### Electron affinity, ionisation energy and minimum direct gap of sheets that contain iodine

For 15 sheets that contain iodine, the electron affinity, ionisation energy and minimum direct gap listed here come from calculations with HSE06@PBE, carried out in GPAW. The geometry of each crystal came from an earlier relaxation with PBE+D3(BJ), a method other than the one used for the values here.

```
crystal,form,electron affinity (eV),ionisation energy (eV),minimum direct gap (eV)
LaIO,single layer,1.8,7.185,5.36
YBiI6,single layer,3.1,7.075,3.97
MgPb3I8,single layer,3.3,6.624,3.41
CaPb3I8,single layer,3.3,6.808,3.87
CdGeI4,single layer,3.6,6.297,3.16
CdI2,"parallel, I over I",3.6,6.825,3.45
BiSbI6,2 layers,3.7,6.538,2.87
SbAsI6,2 layers,3.7,6.340,2.67
MgZnI4,2 layers,3.9,6.730,3.18
NbI2O,2 layers,3.9,5.493,1.75
BiIO,3 layers,4.5,6.842,2.67
InAgI4,single layer,4.7,6.290,1.87
SI2O6,2 layers,5.0,8.129,3.29
LiAuI4,single layer,5.1,6.664,1.61
LiIO4,single layer,5.1,9.816,5.02
```

Broadly speaking, a larger minimum direct gap goes hand in hand with a higher ionisation energy in this table. The trend does not always hold. MgPb3I8 has a larger minimum direct gap than BiIO (3.41 eV against 2.67 eV), yet its ionisation energy is lower: 6.624 eV compared with 6.842 eV.